## Crystals of three elements: maximum atomic spin moment and formation energy

The numbers below are calculated, not measured. They give maximum atomic spin moment and formation energy for 15 crystals of three elements, from PBE runs in VASP.

| crystal | structure | max. spin moment of an atom (μB) | formation energy (eV/atom) |
|---|---|---|---|
| V2Ni12P7 | P-6 | 0.00 | -0.55 |
| Y4Fe9Si5 | R3m | 1.70 | -0.49 |
| YCo3As3 | Ama2 | 0.00 | -0.44 |
| La5Al3Ni2 | Cmcm | 0.00 | -0.40 |
| Co2NiAs3 | P6_3/mcm | 0.00 | -0.27 |
| Mn4Ir7Ge6 | Im-3m | 3.79 | -0.21 |
| MnAl2Ag | P4/mmm | 2.09 | -0.18 |
| Co2NiPt | P4/mmm | 1.81 | -0.07 |
| BaMnSi | P2_13 | 3.22 | -0.05 |
| NiCuPt | P3m1 | 0.55 | -0.03 |
| Mn2Co3Pt2 | I4/mmm | 1.73 | -0.02 |
| Co4Cu5Pt3 | Pmm2 | 1.83 | 0.05 |
| Co5SbAs | Fd-3m | 1.28 | 0.11 |
| Cr2IrC2 | Immm | 0.74 | 0.20 |
| V7Os6C8 | P6/m | 0.00 | 0.25 |

The maximum atomic spin moment is almost equal for Y4Fe9Si5 (1.70 μB) and Mn2Co3Pt2 (1.73 μB). The formation energy is not. It is -0.49 eV/atom for Y4Fe9Si5 and -0.02 eV/atom for Mn2Co3Pt2. I looked for a relation between maximum atomic spin moment and formation energy. In this table there isn't a clear one. The mean maximum atomic spin moment is 2.71 μB for the 4 crystals that contain manganese. For all others it is 0.72 μB.